Here are calculated surface energy and mean nearest-neighbour distance for 11 films that contain tin. The calculations were done with MACE-MPA-0 in MACE 0.3.16.

| crystal | crystal structure | film | surface energy (J/m²) | mean nearest-neighbour distance (Å) |
|---|---|---|---|---|
| GeSnO4(100) | Cmmm | 12.9 Å | 0.951 | 1.925 |
| ZnSnO3(100) | C2/m | 19.0 Å | 0.671 | 1.986 |
| HfSnO4(010) | Cmmm | 10.3 Å | 1.127 | 2.035 |
| CdSnO3(0001) | R-3 | 15.0 Å | 0.626 | 2.110 |
| ZnFeNiSn(110) | P4mm | 8.6 Å | 0.527 | 2.551 |
| CuSn(10-10) | NiAs type | 10.7 Å | 0.638 | 2.620 |
| NiAuSn2(11-20) | P-3m1 | 12.5 Å | 0.777 | 2.633 |
| CuAuSn2(11-20) | P-6m2 | 10.8 Å | 0.593 | 2.662 |
| CuAuSn8(010) | C222 | 5.8 Å | 0.305 | 2.786 |
| SnPbTeSe(100) | P4/nmm | 8.8 Å | 0.177 | 2.919 |
| SnPbTe2(010) | C2/m | 4.6 Å | 0.137 | 3.004 |

As a rule, the higher the surface energy, the smaller the mean nearest-neighbour distance, although the trend is not strict. NiAuSn2(11-20) does not fit the trend. Compared with CdSnO3(0001), its surface energy is higher (0.777 J/m² against 0.626 J/m²), while its mean nearest-neighbour distance is larger (2.633 Å against 2.110 Å).